In this example we look at 8 films with (100) faces that contain iridium. For each of them the table gives the work function, density of states near the Fermi level and maximum atomic spin moment, all calculated with PBEsol using VASP.

| crystal | crystal structure | film | work function (eV) | DOS within 0.2 eV of the Fermi level (states/eV per atom) | max. spin moment of an atom (μB) |
|---|---|---|---|---|---|
| Co3IrRu2(100) | – | 9 Å, Ir at the surface | 5.2 | 1.407 | 1.5 |
| CoNi2Cu2Ir(100) | – | 12 Å, Ir at the surface | 5.7 | 1.029 | 1.7 |
| CoIr2(100) | Immm | 4.0 Å | 4.9 | 1.662 | 1.7 |
| Co6Ir(100) | C2/m | 4.1 Å | 4.7 | 1.050 | 1.7 |
| Co4Pd2Ir(100) | – | 10 Å, Ir at the surface | 5.3 | 1.122 | 1.9 |
| Co3Pd2Ir(100) | – | 8 Å, Ir at the surface | 4.8 | 1.261 | 2.0 |
| CoAgIr(100) | Imm2 | 4.0 Å | 4.4 | 1.584 | 2.0 |
| Fe2Co3NiIr(100) | – | 10 Å, Ir at the surface | 5.3 | 1.129 | 2.6 |

If we compare the maximum atomic spin moment with the work function, no clear pattern appears in these data. Reading down the column, we find that the maximum atomic spin moment is largest for Fe2Co3NiIr(100), at 2.6 μB, and smallest for Co3IrRu2(100), at 1.5 μB.